## Table of calculated effective hole mass and band gap for crystals that contain selenium

Calculations with GPAW 26.7.0 at the PBE+D3 level yielded the effective hole mass and band gap reported below for 8 crystals that contain selenium. Prior to these calculations, all structures were relaxed with r2SCAN+D3(BJ). Whether each of these crystals can actually be made cannot be decided from such calculations, and some are known only on paper.

| crystal | structure | hole mass (mₑ) | band gap (eV) |
|---|---|---|---|
| Al6Te2Se3S | Cm | 0.50 | 1.2 |
| Al8Te3Se3S2 | Pm | 0.33 | 1.0 |
| GaInSeS | R3m | 0.28 | 0.9 |
| Ga6Te2Se3S | Cm | 0.30 | 0.8 |
| Ga7InSe8 | P3m1 | 0.25 | 0.8 |
| Ga4TeSe3 | Cm | 0.24 | 0.7 |
| Ga8Te3Se3S2 | Pm | 0.30 | 0.7 |
| In6Te2Se3S | Cm | 0.18 | 0.5 |

The band gap and the effective hole mass tend to increase together, so that crystals whose band gap is larger mostly show a larger effective hole mass. Not all pairs follow the trend. For Ga7InSe8, the band gap is larger than for Ga8Te3Se3S2 (0.8 eV against 0.7 eV), while the effective hole mass of Ga7InSe8 (0.25 mₑ) is smaller than that of Ga8Te3Se3S2 (0.30 mₑ). The largest effective hole mass in the table is found for Al6Te2Se3S, at 0.50 mₑ, and the smallest for In6Te2Se3S, at 0.18 mₑ.